Table of minimum optical phonon frequency and Poisson's ratio for crystals that contain cadmium

Here we collect calculated minimum optical phonon frequency and Poisson's ratio for 10 crystals that contain cadmium. The calculations used r2SCAN and were run in GPAW.

| crystal | structure | min. optical phonon at Γ (cm⁻¹) | Poisson's ratio |
|---|---|---|---|
| Cd2SeS | R3m | 37 | 0.368 |
| MgCdHgSe3 | P3m1 | 21 | 0.364 |
| ZnCd2Te2Se | P3m1 | 30 | 0.333 |
| AlCd2AuTe4 | I-42m | 24 | 0.340 |
| Cd2HgTe2Se | I-4m2 | 24 | 0.352 |
| CdGeAs2 | I-42d | 47 | 0.282 |
| LiAlCd2Te4 | I-42m | 45 | 0.318 |
| BaCd2P2 | P-3m1 | 68 | 0.245 |
| LiCd | Fd-3m | 115 | 0.300 |
| ZnCd2Te3 | I-4m2 | 36 | 0.325 |

The minimum optical phonon frequency ranges from 21 cm⁻¹ for MgCdHgSe3 to 115 cm⁻¹ for LiCd. The Poisson's ratio and the minimum optical phonon frequency tend to move in opposite directions here: a higher Poisson's ratio usually comes with a lower minimum optical phonon frequency. The trend does not hold for Cd2SeS and AlCd2AuTe4. The Poisson's ratio is 0.368 for Cd2SeS and 0.340 for AlCd2AuTe4, while the minimum optical phonon frequency is 37 cm⁻¹ and 24 cm⁻¹ respectively, so the minimum optical phonon frequency of Cd2SeS is higher. Averaged over the 4 crystals that contain selenium, the minimum optical phonon frequency is 28 cm⁻¹. For the remaining crystals the mean is 56 cm⁻¹. Calculations of this kind do not tell us whether all of these crystals can actually be made, and some of them exist only on paper.